### Point defects in crystals that contain gallium: change in volume per atom and distance to the site's neighbours

We calculated the change in volume per atom and distance to the site's neighbours of 7 point defects in crystals that contain gallium with PBE+D3(BJ), using VASP, and collect the values below.

| crystal | crystal structure | defect | change in volume (%) | mean distance to neighbours (Å) |
|---|---|---|---|---|
| GaBPN | P-6m2 | O-doped, cell of 36 atoms | -3.55 | 1.915 |
| GaInTeSe | P-6m2 | Hg-doped, cell of 32 atoms | -1.27 | 2.829 |
| GaInS2 | P6_3mc | 25% Si, +1.5% biaxial strain in the (0001) plane | -1.07 | 2.378 |
| GaIn3Se3S | P3m1 | 8.33% Sb, −1.5% biaxial strain in the (0001) plane | -0.43 | 2.591 |
| Ga2In2TeSe3 | P3m1 | 12.5% Ge | 0.80 | 2.633 |
| Ga2InSe3 | P3m1 | I-doped, cell of 36 atoms | 1.82 | 2.833 |
| GaInTe2 | P-6m2 | Pb-doped, cell of 32 atoms | 1.95 | 2.940 |

The change in volume per atom is largest for Pb-doped GaInTe2 at 1.95 % and smallest for O-doped GaBPN at -3.55 %. As the distance to the site's neighbours grows, the change in volume per atom tends to grow with it, though not in every case. Compare Hg-doped GaInTeSe and GaIn3Se3S with 8.33% Sb: the distance to the site's neighbours is 2.829 Å for Hg-doped GaInTeSe and 2.591 Å for GaIn3Se3S with 8.33% Sb, while the change in volume per atom is -1.27 % and -0.43 %. Against the tendency, the change in volume per atom of Hg-doped GaInTeSe is smaller. Hg-doped GaInTeSe and I-doped Ga2InSe3 have nearly the same distance to the site's neighbours, 2.829 Å and 2.833 Å, but clearly different changes in volume per atom, -1.27 % and 1.82 %.